Results for crystals of space group Cm: band gaps

With GPAW 26.7.0 with local orbitals, the band gaps were computed at the PBE level for 9 crystals of space group Cm, which are collected in the following table. The crystal structures used here had been relaxed beforehand with r2SCAN. No calculation is required for the mean atomic mass, which is fixed by the formula. It is usually found that PBE gives band gaps smaller than those measured.

| crystal | mean atomic mass (u) | band gap (eV) |
|---|---|---|
| Si2Ge3Sn | 65 | 0.2 |
| Si2Sn2SO7 | 36 | 0.8 |
| AlGaIn8Sb10 | 112 | 0.0 |
| Mg2ZnCd2Se2S3 | 59 | 1.5 |
| AlGa5As6 | 69 | 0.7 |
| Y2SiGeO7 | 36 | 4.5 |
| Zr2Si2SO7 | 32 | 2.7 |
| Mg2ZnCdSe2S2 | 56 | 0.6 |
| Hf2Si2SO7 | 46 | 3.3 |

The band gap and the mean atomic mass largely run in opposite directions: the higher the mean atomic mass, the smaller the band gap in most cases. One deviation is found for Y2SiGeO7 and Zr2Si2SO7. The mean atomic mass is 36 u for Y2SiGeO7 and 32 u for Zr2Si2SO7, while the band gap is 4.5 eV and 2.7 eV, so the band gap of Y2SiGeO7 is larger despite its higher mean atomic mass. The band gap ranges from 0.0 eV for AlGaIn8Sb10 to 4.5 eV for Y2SiGeO7. When the table is divided into the 4 crystals that contain oxygen and the rest, mean values of the band gap of 2.8 eV and 0.6 eV are found.